### Elastic constant C11 and transverse speed of sound for a set of crystals that contain oxygen

The elastic constant C11 and transverse speed of sound given here for 13 crystals that contain oxygen came from PBEsol calculations run in VASP.

```
crystal           structure  C11 (GPa)  transverse speed of sound (km/s)
K2Na2Br2O            I4/mmm         38                             1.940
Cs2ZnS2O6              R-3m        109                             2.103
MgZnCd2O4              P3m1        140                             2.174
GaPO4                   I-4         56                             2.472
BaSr2O3               P-3m1        150                             3.023
MgHfO3                  R-3        298                             3.287
Sc3BiO6                  R3        279                             3.419
SiO2                  I-42d         82                             3.572
ZrHfCO                 P3m1        445                             3.586
Sc2GaInO6               R-3        287                             3.625
CdAl2O4              spinel        241                             3.664
CaSnO3     cubic perovskite        321                             4.065
BaTiO3     cubic perovskite        319                             4.341
```

Where the elastic constant C11 was higher, the transverse speed of sound was mostly higher too. An example that did not follow was BaSr2O3 against SiO2. The elastic constant C11 was 150 GPa for BaSr2O3 and 82 GPa for SiO2, yet the transverse speed of sound of BaSr2O3 (3.023 km/s) was lower than that of SiO2 (3.572 km/s). The highest elastic constant C11 in the table belonged to ZrHfCO (445 GPa), the lowest to K2Na2Br2O (38 GPa).